## Crystals of the Cu3Au type, Fermi velocity, density of states near the Fermi level and lattice parameter a

For each of 18 crystals of the Cu3Au type, the table gives Fermi velocity, density of states near the Fermi level and lattice parameter a. These are revTPSS results obtained with VASP.

```
crystal	mean Fermi velocity (×10⁵ m/s)	DOS within 0.2 eV of the Fermi level (states/eV per atom)	a (Å)
Zr3Ga	3.67	0.700	4.310
InAg3	12.55	0.286	4.138
ZrAl3	7.51	0.439	4.077
ScAl3	7.58	0.315	4.076
MnAu3	6.58	0.495	4.050
MnAg3	6.54	0.510	4.036
LiAl3	11.54	0.323	3.998
TiAl3	5.22	0.580	3.950
GaPt3	3.57	0.628	3.889
MnPt3	4.21	0.747	3.877
Al3Rh	6.13	0.308	3.847
GaRu3	2.76	1.464	3.796
Fe3Sn	3.35	0.690	3.763
Fe3As	3.73	0.715	3.649
MnCu3	3.89	0.621	3.632
Fe3Ge	2.80	0.636	3.586
Fe3Si	2.68	0.635	3.534
FeNi3	3.22	0.694	3.488
```

In most cases, the higher the Fermi velocity, the larger the lattice parameter a. One exception: LiAl3, with Fermi velocity 11.54 ×10⁵ m/s, has a lattice parameter a of 3.998 Å, while Zr3Ga, with Fermi velocity 3.67 ×10⁵ m/s, has 4.310 Å. So LiAl3 has the higher Fermi velocity but its lattice parameter a is smaller. Crystals that contain iron (5 of them) average 3.604 Å in lattice parameter a. The remaining crystals average 3.975 Å.